Computed minimum optical phonon frequency, maximum zone-centre phonon frequency without LO shift and mean nearest-neighbour distance for crystals that contain nitrogen

For 10 crystals that contain nitrogen I computed the minimum optical phonon frequency, maximum zone-centre phonon frequency without LO shift and mean nearest-neighbour distance with LDA. The calculations were carried out in SIESTA, and the table summarizes the results.

| crystal | structure | min. optical phonon at Γ (cm⁻¹) | max. phonon at Γ, no LO shift (cm⁻¹) | mean nearest-neighbour distance (Å) |
|---|---|---|---|---|
| B2SbN | P-6m2 | −358.1 | 1086.8 | 1.9181 |
| Sc2Al3In3N8 | Cmm2 | 96.4 | 707.6 | 1.9869 |
| Al3AsN2 | I-4m2 | 131.6 | 629.3 | 2.0073 |
| V2CN | P4/mmm | 215.4 | 635.8 | 2.0372 |
| LiZnN | half-Heusler | 379.9 | 521.4 | 2.0795 |
| YGaN2 | R-3m | 94.5 | 598.7 | 2.2362 |
| YSc2N3 | P-3m1 | 157.3 | 627.6 | 2.2688 |
| SrHfN2 | R-3m | 102.3 | 621.9 | 2.3159 |
| AlIn2Sb2N | I-4m2 | 33.7 | 365.1 | 2.4432 |
| Pb3SbN | Pm-3m | −149.3 | 83.2 | 2.7176 |

In this set, the mean nearest-neighbour distance is largest for Pb3SbN and smallest for B2SbN, at 2.7176 Å and 1.9181 Å respectively. As a rule, though not without exception, a crystal with a larger mean nearest-neighbour distance has a lower maximum zone-centre phonon frequency without LO shift here. This does not hold for YSc2N3 and LiZnN. Although YSc2N3 has the larger mean nearest-neighbour distance (2.2688 Å against 2.0795 Å), its maximum zone-centre phonon frequency without LO shift (627.6 cm⁻¹) is higher than that of LiZnN (521.4 cm⁻¹).

I follow the usual convention of reporting imaginary phonon frequencies as negative values. A structure with such a frequency is not stable in this form.